Calculated shear modulus, elastic constant C44, elastic constant C33 and elastic constant C11, crystals of space group P4/mmm that contain rhodium

The table covers 8 crystals of space group P4/mmm that contain rhodium. Their shear modulus, elastic constant C44, elastic constant C33 and elastic constant C11 were not measured but calculated, using PBEsol as implemented in the unnamed code.

```
crystal,shear modulus (GPa),C44 (GPa),C33 (GPa),C11 (GPa)
NbAlRh2,114,133.7,347,395.2
Al2CuRh3,101,125.2,303,314.9
GaRh5P,93,99.5,345,340.6
Fe4Co3Rh,91,139.4,282,369.3
Al2NiRh,86,123.1,245,265.8
Ti3Rh2Mo,59,52.4,340,274.3
In2Rh,48,44.3,223,192.7
Cu2AgRh,43,107.8,216,306.5
```

Where the elastic constant C33 was higher, the shear modulus was mostly higher too. Not every pair followed it. Ti3Rh2Mo had a higher elastic constant C33 than Fe4Co3Rh (340 GPa against 282 GPa), but a shear modulus of 59 GPa, which was lower than the 91 GPa of Fe4Co3Rh. Averaged over the 3 crystals that contain aluminium, the shear modulus was 100 GPa. For the remaining crystals the mean was 67 GPa.